Calculated density, mean nearest-neighbour distance, elastic constant C33 and elastic constant C12 of crystals of space group P3m1

For 19 crystals of space group P3m1, the table gives density, mean nearest-neighbour distance, elastic constant C33 and elastic constant C12 as calculated with PBE in VASP.

| crystal | density (g/cm³) | mean nearest-neighbour distance (Å) | C33 (GPa) | C12 (GPa) |
|---|---|---|---|---|
| Al3NiCu | 4.7 | 2.45 | 271.63 | 74.41 |
| GaInN2 | 6.3 | 2.02 | 284.23 | 93.13 |
| AlIn5P6 | 4.3 | 2.52 | 123.26 | 40.79 |
| Zn2CdHgS4 | 5.1 | 2.43 | 113.14 | 43.76 |
| Ga3In3AsP5 | 4.5 | 2.46 | 133.14 | 37.74 |
| Mg3Zn2CdS6 | 3.1 | 2.42 | 105.77 | 43.04 |
| SiGe2 | 4.3 | 2.43 | 155.82 | 34.64 |
| GaAlSb2 | 4.7 | 2.69 | 102.55 | 30.38 |
| CdHg2S3 | 6.3 | 2.59 | 83.04 | 40.77 |
| AlInB2N4 | 4.8 | 1.69 | 594.77 | 205.84 |
| Zn2CdHg3S6 | 5.9 | 2.47 | 102.49 | 43.95 |
| Al2Ga3InSb6 | 4.9 | 2.70 | 88.41 | 27.69 |
| CaTiTeO2 | 4.9 | 2.22 | 130.55 | 76.39 |
| AlMoN2 | 5.5 | 1.92 | 478.27 | 130.88 |
| Si3Ge2Sn | 4.0 | 2.45 | 143.32 | 35.85 |
| Al4Sb3As | 4.0 | 2.61 | 111.85 | 34.23 |
| Mg2ZnCdS4 | 3.2 | 2.44 | 97.07 | 46.07 |
| MgSiN2 | 3.0 | 1.79 | 313.39 | 103.64 |
| TiAlIr | 9.6 | 2.67 | 317.58 | 87.16 |

Of all entries, AlInB2N4 has the highest elastic constant C12 (205.84 GPa) and Al2Ga3InSb6 the lowest (27.69 GPa). Crystals with a larger mean nearest-neighbour distance mostly have a lower elastic constant C12. Exceptions exist. For TiAlIr, the mean nearest-neighbour distance is 2.67 Å and the elastic constant C12 87.16 GPa, for SiGe2 they are 2.43 Å and 34.64 GPa, so the mean nearest-neighbour distance of TiAlIr is larger while its elastic constant C12 is higher.